**Listing of volume per atom and density for elemental crystals**

The volume per atom and density of 8 elemental crystals follow, all computed in ABACUS 3.10.1 with SOGGA.

| crystal | volume per atom (Å³) | density (g/cm³) |
|---|---|---|
| Na (bcc) | 36.55 | 1.0 |
| Ge (diamond) | 22.64 | 5.3 |
| Li (bcc) | 20.34 | 0.6 |
| Nb (bcc) | 17.41 | 8.9 |
| Ti (bcc) | 16.55 | 4.8 |
| Ag (fcc) | 16.40 | 10.9 |
| W (bcc) | 15.64 | 19.5 |
| Pd (fcc) | 14.38 | 12.3 |

The volume per atom is largest for Na, at 36.55 Å³, and smallest for Pd, at 14.38 Å³. As a rule, where the volume per atom is larger, the density is lower.

Compare Na with Li: the volume per atom of Na is larger at 36.55 Å³ (against 20.34 Å³), but its density of 1.0 g/cm³ is higher than the 0.6 g/cm³ of Li. Na has the larger volume per atom but is still denser than Li. Its atoms are heavier on average, 23 u against 7 u. Density is mean atomic mass over volume per atom, so the heavier atoms account for the difference.